### Table of band gap, electron affinity, surface energy and ionisation energy for films with (11-20) faces that contain oxygen

The following table summarises the band gap, electron affinity, surface energy and ionisation energy of 10 films with (11-20) faces that contain oxygen, each calculated with PBE as implemented in VASP.

```
crystal	crystal structure	film	band gap (eV)	electron affinity (eV)	surface energy (J/m²)	ionisation energy (eV)
AlInCu2O4(11-20)	P-3m1	4.7 Å	0.36	4.239	0.850	4.603
HgSnCO(11-20)	R3m	3.6 Å	0.73	4.516	0.486	5.242
MgZnCdO3(11-20)	P3m1	4.7 Å	1.10	4.278	1.202	5.378
ScZnInO4(11-20)	R3m	8.6 Å	1.72	3.661	0.992	5.380
LaAlO3(11-20)	R-3c	5.4 Å	3.55	2.121	1.046	5.675
ScGaIn2O6(11-20)	P-6m2	6.9 Å	1.55	4.176	1.045	5.723
MgZn3O4(11-20)	P3m1	4.9 Å	1.86	3.983	1.030	5.839
LiAlO2(11-20)	R-3m	5.6 Å	3.50	2.478	1.873	5.981
KBrO3(11-20)	R3m	15.1 Å	4.16	2.275	0.115	6.431
ScInO3(11-20)	R3c	5.5 Å	1.92	4.563	1.211	6.480
```

In most cases, a higher ionisation energy goes together with a larger band gap. The trend does not hold for MgZn3O4(11-20) and LaAlO3(11-20). Although MgZn3O4(11-20) has the higher ionisation energy of the two (5.839 eV against 5.675 eV), its band gap is smaller than that of LaAlO3(11-20) (1.86 eV against 3.55 eV). LaAlO3(11-20) and ScGaIn2O6(11-20) have nearly the same ionisation energy (5.675 eV and 5.723 eV), but their band gap differs clearly: 3.55 eV for LaAlO3(11-20) and 1.55 eV for ScGaIn2O6(11-20).